The elastic constant C13, estimated Vickers hardness, transverse speed of sound and elastic constant C12 of 9 crystals of space group R3m that contain phosphorus were calculated with SevenNet-l3i5. The program was SevenNet 0.13.0. The results are in the table.

| crystal | C13 (GPa) | estimated Vickers hardness (GPa) | transverse speed of sound (km/s) | C12 (GPa) |
|---|---|---|---|---|
| GaB3Sb2P2 | 45.6 | 8.1 | 3.253 | 69.7 |
| Al4InP5 | 39.5 | 5.8 | 3.647 | 47.5 |
| AlGa4AsP4 | 37.0 | 5.7 | 3.097 | 48.3 |
| Al5SbAs3P | 38.1 | 4.5 | 2.908 | 40.7 |
| Ga5SbAs3P | 36.2 | 4.4 | 2.409 | 42.6 |
| Al4GaSb3P2 | 35.9 | 3.8 | 2.548 | 36.2 |
| In5SbAs3P | 28.3 | 3.1 | 1.979 | 31.2 |
| Ga6InSb5P2 | 26.2 | 3.0 | 1.947 | 29.4 |
| In2SbP | 28.0 | 2.9 | 1.940 | 29.9 |

The elastic constant C12 ranges from 29.4 GPa for Ga6InSb5P2 to 69.7 GPa for GaB3Sb2P2. The elastic constant C12 and the estimated Vickers hardness mostly rise together. A crystal with a higher elastic constant C12 usually has a higher estimated Vickers hardness.

Compare AlGa4AsP4 and Al4InP5. The elastic constant C12 is higher for AlGa4AsP4, 48.3 GPa against 47.5 GPa. Still, the estimated Vickers hardness of AlGa4AsP4 is lower, 5.7 GPa against 5.8 GPa. In the series Al5SbAs3P 40.7 GPa, Ga5SbAs3P 42.6 GPa, In5SbAs3P 31.2 GPa, one element moves down its group. The elastic constant C12 shows no steady rise or fall.